Below are 9 crystals of space group C2/m with their band gap, formation energy, maximum zone-centre phonon frequency without LO shift and minimum optical phonon frequency, each calculated with r2SCAN using the unnamed plane-wave code.

```
crystal,band gap (eV),formation energy (eV/atom),"max. phonon at Γ, no LO shift (cm⁻¹)",min. optical phonon at Γ (cm⁻¹)
AlWO4,1.4,-2.71,895.01,158.0
TiO2,3.2,-3.33,851.04,126.3
Y2Sc3InN6,1.1,-1.69,609.02,120.2
Sc3In2N5,1.8,-1.25,593.91,117.5
MgV2O6,3.0,-2.66,1015.18,107.0
ThZr2O6,5.0,-3.83,719.00,104.7
AlWSe4,0.0,-0.53,332.15,56.5
HfMoO5,2.4,-2.74,978.10,46.6
LaNbO4,3.7,-3.27,808.79,-136.0
```

The formation energy tends to be lower where the band gap is larger. One exception: Sc3In2N5 has a larger band gap than AlWO4 (1.8 eV against 1.4 eV), while its formation energy is higher (-1.25 eV/atom against -2.71 eV/atom).

The table reports imaginary phonon frequencies as negative numbers, which mark the structure as unstable in this form.